This entry records maximum zone-centre phonon frequency without LO shift and Debye temperature of 9 crystals that contain zirconium. The values were calculated with PET-MAD-S 1.6, using UPET 0.3.1.

```
crystal	max. phonon at Γ, no LO shift (cm⁻¹)	elastic Debye temperature (K)
ZrTi2MoC4 (P2/m)	727	750.82
Zr5SiN6 (C2/m)	595	644.60
ZrTaN2 (P-6m2)	696	596.62
ZrMoCN (R3m)	618	581.61
Zr3Hf3CN5 (Cm)	667	571.08
Zr2Mo2SiC3 (P6_3mc)	594	566.94
ZrTi3Si4Ge4 (C2)	368	504.49
Zr4W3N7 (C2/m)	620	341.52
ZrRuTe (half-Heusler)	211	298.01
```

A tendency showed between Debye temperature and maximum zone-centre phonon frequency without LO shift: the two mostly rose together. Zr5SiN6 and Zr3Hf3CN5 did not fit the tendency. Zr5SiN6 had the higher Debye temperature, 644.60 K against 571.08 K, and still the lower maximum zone-centre phonon frequency without LO shift, 595 cm⁻¹ against 667 cm⁻¹. The maximum zone-centre phonon frequency without LO shift ranged from 211 cm⁻¹ for ZrRuTe to 727 cm⁻¹ for ZrTi2MoC4.